# Crystals of three elements, with calculated formation energy and density of states near the Fermi level

This entry gives formation energy and density of states near the Fermi level for 9 crystals of three elements. The values come from r2SCAN+SOC calculations in the unnamed code. The mean atomic mass is given for reference. It follows directly from the formula.

<table>
<tr><th>crystal</th><th>formation energy (eV/atom)</th><th>DOS within 0.2 eV of the Fermi level (states/eV per atom)</th><th>mean atomic mass (u)</th></tr>
<tr><td>Sc2ZrN3 (P-3m1)</td><td>-2.1494</td><td>0.167</td><td>37.2</td></tr>
<tr><td>Sc2HfN3 (P-3m1)</td><td>-2.1613</td><td>0.173</td><td>51.7</td></tr>
<tr><td>Sc2TiN3 (P-3m1)</td><td>-2.1190</td><td>0.224</td><td>30.0</td></tr>
<tr><td>TiNbSi4 (F222)</td><td>-0.5321</td><td>0.246</td><td>42.2</td></tr>
<tr><td>TiTaSi4 (F222)</td><td>-0.4915</td><td>0.247</td><td>56.9</td></tr>
<tr><td>TiMoSi4 (F222)</td><td>-0.4727</td><td>0.301</td><td>42.7</td></tr>
<tr><td>AlInAu6 (P4/mmm)</td><td>-0.1507</td><td>0.303</td><td>165.5</td></tr>
<tr><td>WSiC2 (R3m)</td><td>0.2509</td><td>0.375</td><td>59.0</td></tr>
<tr><td>AlInPt6 (P4/mmm)</td><td>-0.5436</td><td>0.667</td><td>164.0</td></tr>
</table>

There is a tendency here. Crystals with a higher formation energy usually have a higher density of states near the Fermi level. TiMoSi4 goes against this: its formation energy is higher than that of AlInPt6 (-0.4727 eV/atom against -0.5436 eV/atom), yet its density of states near the Fermi level is lower (0.301 states/eV per atom against 0.667 states/eV per atom). Down one group: Sc2TiN3 -2.1190 eV/atom, Sc2ZrN3 -2.1494 eV/atom, Sc2HfN3 -2.1613 eV/atom. The formation energy falls at each step.